# Calculated mean nearest-neighbour distance and density for crystals of space group I-43m

The mean nearest-neighbour distance and density of 10 crystals of space group I-43m were calculated with PET-OMAD-S in UPET 0.3.1 and are gathered in the table that follows. Mean atomic masses are listed for reference. They follow from the formulas rather than from the calculations.

| crystal | mean nearest-neighbour distance (Å) | density (g/cm³) | mean atomic mass (u) |
|---|---|---|---|
| Li3TaO4 | 1.968 | 5.967 | 33 |
| Li3NbO4 | 1.974 | 4.011 | 22 |
| Li3BiO4 | 2.007 | 5.957 | 37 |
| Cu12As4S13 | 2.227 | 4.841 | 51 |
| Si | 2.342 | 2.121 | 28 |
| Na3PSe4 | 2.504 | 3.653 | 52 |
| Na3AsSe4 | 2.587 | 3.939 | 57 |
| K3SbS4 | 2.652 | 2.713 | 46 |
| Na3SbSe4 | 2.708 | 4.144 | 63 |
| Na3BiSe4 | 2.787 | 4.862 | 74 |

The largest mean nearest-neighbour distance in the set belongs to Na3BiSe4 (2.787 Å), and the smallest belongs to Li3TaO4 (1.968 Å). There is a broad tendency for the mean atomic mass to follow the mean nearest-neighbour distance, so that a larger mean nearest-neighbour distance mostly comes with a higher mean atomic mass.

Not every pair follows it, however. For Si the mean nearest-neighbour distance is 2.342 Å and for Li3BiO4 it is 2.007 Å, so Si has the larger mean nearest-neighbour distance, but its mean atomic mass of 28 u is lower than the 37 u found for Li3BiO4. Replacing one element by the next one down its group raises the mean nearest-neighbour distance at every step: Na3PSe4 2.504 Å, Na3AsSe4 2.587 Å, Na3SbSe4 2.708 Å, Na3BiSe4 2.787 Å.